### Films with (100) faces compared by work function, surface energy and density of states near the Fermi level

Below are 10 films with (100) faces. The work function, surface energy and density of states near the Fermi level shown for them are PBEsol results from VASP.

\begin{tabular}{lrrrrr}
\hline
crystal & crystal structure & film & work function (eV) & surface energy (J/m²) & DOS within 0.2 eV of the Fermi level (states/eV per atom) \\
\hline
BaPb(100) & Cmcm & 5.3 Å & 2.264 & 0.659 & 1.43 \\
FeCo2Pd2(100) & C2/m & 10.9 Å & 4.881 & 2.338 & 1.03 \\
Tl2SnPbTe4(100) & C2/m & 7.4 Å & 4.353 & 0.343 & 0.72 \\
LaCu2Sn2(100) & P4/nmm & 8.9 Å & 4.093 & 1.090 & 0.56 \\
LaSi2(100) & I4\_1/amd & 10.7 Å & 3.514 & 1.177 & 0.52 \\
Al6Ga(100) & C2/m & 4.7 Å & 4.183 & 1.035 & 0.46 \\
Cu2AuSn3(100) & C2/m & 10.9 Å & 4.389 & 0.846 & 0.43 \\
Al4Ag(100) & C2/m & 4.1 Å & 4.059 & 1.050 & 0.41 \\
Ca2CuCl2O2(100) & I4/mmm & 7.7 Å & 5.106 & 0.773 & 0.32 \\
Zr5CN4(100) & C2/m & 14.0 Å & 3.729 & 2.835 & 0.32 \\
\hline
\end{tabular}

Put the work function next to the surface energy. No clear pattern shows up in this set. In the table, Ca2CuCl2O2(100) has the largest work function. That value is 5.106 eV. At the other end sits BaPb(100), with 2.264 eV.